Longitudinal speed of sound, elastic constant C44, density and shear modulus of crystals that contain nitrogen

The table below lists longitudinal speed of sound, elastic constant C44, density and shear modulus for 10 crystals that contain nitrogen, all calculated with MACE-MPA-0 in MACE.

| crystal | structure | longitudinal speed of sound (km/s) | C44 (GPa) | density (g/cm³) | shear modulus (GPa) |
|---|---|---|---|---|---|
| ZrHfNbN3 | I4mm | 6.726 | 80.75 | 9.57 | 114.39 |
| Mn8CN | Fm-3m | 6.197 | 82.21 | 7.27 | 100.62 |
| Zr3RuN4 | I4/mmm | 6.763 | 84.54 | 7.72 | 94.76 |
| Hf3Al2MoN2 | P3m1 | 5.113 | 89.53 | 9.89 | 79.19 |
| TiTaWN3 | P-6 | 5.656 | 93.16 | 11.81 | 65.01 |
| Sc6InN7 | R-3m | 8.673 | 120.33 | 4.88 | 136.41 |
| CrMoN2 | R-3m | 6.667 | 120.53 | 7.59 | 87.94 |
| ZrTiCrN3 | P3m1 | 7.819 | 130.23 | 6.48 | 115.76 |
| Nb2VCN2 | P-3m1 | 7.783 | 177.04 | 7.42 | 132.86 |
| Ti4VCN4 | R3m | 9.191 | 180.75 | 5.44 | 157.68 |

TiTaWN3 has the highest density here (11.81 g/cm³), and Sc6InN7 the lowest (4.88 g/cm³). Crystals with a higher density mostly have a lower shear modulus, though not in every case. Compare ZrHfNbN3 with CrMoN2: ZrHfNbN3 has the higher density, 9.57 g/cm³ against 7.59 g/cm³, while its shear modulus of 114.39 GPa is higher than the 87.94 GPa of CrMoN2.